The following table gathers calculated values of the work function and density of states near the Fermi level for 14 films with (010) faces. All of them come from PBE calculations carried out in SIESTA 5.4.2. All structures were first relaxed with PBEsol and then used as they were.

| crystal | crystal structure | film | work function (eV) | DOS within 0.2 eV of the Fermi level (states/eV per atom) |
|---|---|---|---|---|
| LaAu(010) | Cmcm | 17.0 Å | 1.85 | 0.923 |
| ZrPtGe2(010) | Pmn2_1 | 12.4 Å | 3.47 | 0.414 |
| MgScGe2(010) | Amm2 | 4.0 Å | 3.77 | 0.784 |
| HfTiSi2(010) | Pmc2_1 | 5.1 Å | 3.86 | 1.081 |
| Ta3CN2(010) | Amm2 | 4.6 Å | 3.98 | 1.019 |
| Ni2SiGe(010) | Pmc2_1 | 16.9 Å | 4.10 | 0.425 |
| TaNbAl6(010) | C2/m | 5.7 Å | 4.11 | 0.673 |
| Pd2SiGe(010) | Pmc2_1 | 6.2 Å | 4.13 | 0.465 |
| WMoSi4(010) | P2_1/m | 9.0 Å | 4.15 | 0.447 |
| CoNiSiGe(010) | P2_1/m | 8.1 Å | 4.34 | 0.578 |
| TiSi2(010) | Fddd | 8.2 Å | 4.34 | 0.534 |
| Ni2Si(010) | Pnma | 3.7 Å | 4.61 | 0.973 |
| PdSe2(010) | Pa-3 | 12.7 Å | 4.90 | 0.464 |
| TiIrO4(010) | Cmmm | 12.9 Å | 5.78 | 0.472 |

No clear connection between the work function and the density of states near the Fermi level emerges from these data. Of the crystals in the table, TiIrO4(010) has the largest work function, at 5.78 eV, and LaAu(010) the smallest, at 1.85 eV.